Point defects in crystals that contain oxygen: maximum gap near the Fermi level and maximum atomic spin moment

I ran r2SCAN+D3(BJ)-ATM calculations in the unnamed code for 13 point defects in crystals that contain oxygen. The table gives their maximum gap near the Fermi level and maximum atomic spin moment. The geometries come from an earlier relaxation with PBEsol. That is not the method behind the values here.

```json
[
  {"crystal": "Gd2O3", "crystal structure": "P-3m1", "defect": "Y-doped, cell of 30 atoms", "max. gap near the Fermi level (eV)": 4.2, "max. spin moment of an atom (μB)": 6.8},
  {"crystal": "ZrHf2TiO8", "crystal structure": "Pm", "defect": "Hf vacancy (site 1 of 2), cell of 23 atoms", "max. gap near the Fermi level (eV)": 2.0, "max. spin moment of an atom (μB)": 0.8},
  {"crystal": "SiO2", "crystal structure": "Ima2", "defect": "Si vacancy, cell of 35 atoms", "max. gap near the Fermi level (eV)": 3.8, "max. spin moment of an atom (μB)": 0.8},
  {"crystal": "HfO2", "crystal structure": "P4_2/nmc", "defect": "Hf vacancy, cell of 47 atoms", "max. gap near the Fermi level (eV)": 4.0, "max. spin moment of an atom (μB)": 0.7},
  {"crystal": "MgZn4Cd3O8", "crystal structure": "Cm", "defect": "25% Cu", "max. gap near the Fermi level (eV)": 0.5, "max. spin moment of an atom (μB)": 0.6},
  {"crystal": "MgZn3O4", "crystal structure": "Cm", "defect": "N-doped, −2.4% biaxial strain in the (11-20) plane, cell of 32 atoms", "max. gap near the Fermi level (eV)": 0.8, "max. spin moment of an atom (μB)": 0.5},
  {"crystal": "La2LuYO6", "crystal structure": "Pm", "defect": "La vacancy (site 1 of 2), cell of 29 atoms", "max. gap near the Fermi level (eV)": 3.9, "max. spin moment of an atom (μB)": 0.5},
  {"crystal": "ZrHfSi2O8", "crystal structure": "Cm", "defect": "Nb-doped, cell of 36 atoms", "max. gap near the Fermi level (eV)": 3.2, "max. spin moment of an atom (μB)": 0.4},
  {"crystal": "ScInSi2O7", "crystal structure": "C2", "defect": "Ga-doped, cell of 33 atoms", "max. gap near the Fermi level (eV)": 3.7, "max. spin moment of an atom (μB)": 0.3},
  {"crystal": "CaSO4", "crystal structure": "Pmn2_1", "defect": "Ca vacancy, cell of 23 atoms", "max. gap near the Fermi level (eV)": 6.5, "max. spin moment of an atom (μB)": 0.3},
  {"crystal": "Mg3Zn2O5", "crystal structure": "R-3m", "defect": "Mg vacancy (site 2 of 2), cell of 39 atoms", "max. gap near the Fermi level (eV)": 3.1, "max. spin moment of an atom (μB)": 0.2},
  {"crystal": "Zn4SiSnO8", "crystal structure": "I-4", "defect": "Li-doped, cell of 28 atoms", "max. gap near the Fermi level (eV)": 2.5, "max. spin moment of an atom (μB)": 0.1},
  {"crystal": "Ti2SnO6", "crystal structure": "C2", "defect": "Li interstitial, cell of 37 atoms", "max. gap near the Fermi level (eV)": 3.1, "max. spin moment of an atom (μB)": 0.1}
]
```

In this set, the maximum gap near the Fermi level doesn't follow the maximum atomic spin moment in any clear direction.